For 10 crystals that contain lithium, this entry gives band gaps as obtained from PBEsol calculations in Elk. All structures were first relaxed with PBE. Unlike the other columns, the mean atomic mass requires no calculation beyond the formula.

| crystal | structure | mean atomic mass (u) | band gap (eV) |
|---|---|---|---|
| LiAl3 | Cu3Au type | 22.0 | 0.000 |
| LiIn2Ir | Heusler | 107.2 | 0.000 |
| LiHg | CsCl type | 103.8 | 0.000 |
| Li3Bi | Fm-3m | 57.4 | 0.379 |
| Li3Bi | P6_3/mmc | 57.4 | 0.392 |
| Li3Sb | P6_3/mmc | 35.6 | 0.448 |
| Li3As | P6_3/mmc | 23.9 | 0.594 |
| LiBeAs | P4/nmm | 30.3 | 0.951 |
| LiH | rock salt | 4.0 | 2.755 |
| Li2O | antifluorite | 10.0 | 4.832 |

The mean atomic mass and the band gap mostly move in opposite directions in this table. Li3Bi (P6_3/mmc) runs against this tendency: its mean atomic mass of 57.4 u is higher than that of LiAl3 (22.0 u), yet its band gap, 0.392 eV, is larger than the 0.000 eV of LiAl3.